**Computed mean nearest-neighbour distance and band gap for a set of crystals of space group P-4m2 that contain oxygen**

The table below lists the mean nearest-neighbour distance and band gap of 14 crystals of space group P-4m2 that contain oxygen. All values were calculated with LDA in Quantum ESPRESSO 7.5. Band gaps calculated with LDA are usually smaller than measured ones.

```
crystal  mean nearest-neighbour distance (Å)  band gap (eV)
ZrSiO4                                1.8750          2.135
NbAlO4                                1.8874          2.287
TaAlO4                                1.8993          3.061
ZrGeO4                                1.9382          1.151
MgZnO2                                1.9470          2.045
TiNbO4                                1.9545          0.000
ZrTiO4                                1.9741          2.412
Zn3CdO4                               1.9761          0.216
ScTaO4                                2.0038          2.485
TaInO4                                2.0090          2.689
ZrNbO4                                2.0553          0.000
ZrHfO4                                2.0650          4.207
YTaO4                                 2.0902          2.283
LaTaO4                                2.1496          1.898
```

At the upper end of the mean nearest-neighbour distance values is LaTaO4, with 2.1496 Å. At the lower end is ZrSiO4, with 1.8750 Å. There is no clear connection between the mean nearest-neighbour distance and the band gap of these crystals. Two crystals with nearly equal mean nearest-neighbour distance are ZrNbO4 (2.0553 Å) and ZrHfO4 (2.0650 Å). Their band gap still differs clearly: 0.000 eV for ZrNbO4, 4.207 eV for ZrHfO4.